Net spin moment per atom and volume per atom across crystals of space group Cm

Listed are 8 crystals of space group Cm with their net spin moment per atom and volume per atom, as calculated with PBE+U in VASP 6.6.1. The mean atomic mass is not a calculated result but follows from the formula.

```
crystal      mean atomic mass (u)  net moment per atom (μB)  volume per atom (Å³)
ZnFe5O8                     33.76                      1.00                 11.12
NaMn3NiO8                   28.81                      0.77                 10.80
NaVCr3O8                    27.53                      0.61                 11.21
NaNb4V5O18                  33.48                      0.07                 11.44
Al6Co2B4O17                 20.52                      0.00                 11.37
GaInCo3O6                   41.58                      0.00                 12.19
VMn3TlO6                    46.92                      0.00                 13.78
NaTi3CoO8                   27.19                      0.00                 11.36
```

The 3 crystals that contain cobalt have a mean net spin moment per atom of 0.00 μB, the others one of 0.49 μB. In most cases, the net spin moment per atom decreases as the volume per atom increases. Against this tendency, NaNb4V5O18 has a larger volume per atom than NaTi3CoO8 (11.44 Å³ against 11.36 Å³) and still a larger net spin moment per atom (0.07 μB against 0.00 μB).